## Calculated effective hole mass and effective electron mass for crystals of four elements

Calculations with r2SCAN in VASP 6.6.1 give the effective hole mass and effective electron mass of 17 crystals of four elements. The table collects the results. Before these calculations, all structures were relaxed with PBE. The mean atomic mass is not a result of the calculations. It follows directly from the formula.

| crystal | structure | hole mass (mₑ) | mean atomic mass (u) | electron mass (mₑ) |
|---|---|---|---|---|
| AlGaIn2O6 | Cm | 2.83 | 42 | 0.235 |
| SrMoGeO6 | P312 | 2.56 | 39 | 0.859 |
| HfSi2SnO8 | I-4m2 | 2.34 | 40 | 0.432 |
| ZrHfGe2O8 | C2/m | 1.72 | 45 | 0.359 |
| ZnPdPb2O6 | R3 | 1.71 | 68 | 1.706 |
| Sr2CaTi2O7 | I4mm | 1.36 | 35 | 0.651 |
| LaYCdO4 | I4mm | 1.20 | 58 | 0.674 |
| Mg3Zn4CdO8 | Pm | 0.91 | 36 | 0.255 |
| NaLaHf2S6 | Amm2 | 0.74 | 71 | 0.481 |
| Ba4NaSb3O | I4/mcm | 0.73 | 106 | 0.499 |
| Mg3ZnSe2S2 | I4/mmm | 0.43 | 45 | 0.264 |
| Sc2AlInN4 | Pmmm | 0.38 | 36 | 0.317 |
| GaAgSeS | C2 | 0.35 | 72 | 0.122 |
| Cd3HgSe2S2 | Pm | 0.23 | 95 | 0.083 |
| Al3Ga2SbAs4 | R3m | 0.18 | 64 | 0.082 |
| Cd2Hg2SeS3 | Pmm2 | 0.13 | 100 | 0.048 |
| Al2Ga2InSb5 | Cm | 0.10 | 92 | 0.041 |

The effective electron mass and the effective hole mass tend to rise together. Where the effective electron mass is larger, the effective hole mass is mostly larger too. Compare Ba4NaSb3O and AlGaIn2O6. The effective electron mass of Ba4NaSb3O is larger, at 0.499 mₑ against 0.235 mₑ. Yet its effective hole mass is smaller: 0.73 mₑ against 2.83 mₑ.

At the top of the range lies ZnPdPb2O6, with an effective electron mass of 1.706 mₑ. At the bottom lies Al2Ga2InSb5, with 0.041 mₑ. We may divide the table into two groups. The 9 crystals that contain oxygen have a mean effective electron mass of 0.630 mₑ. The others have one of 0.180 mₑ.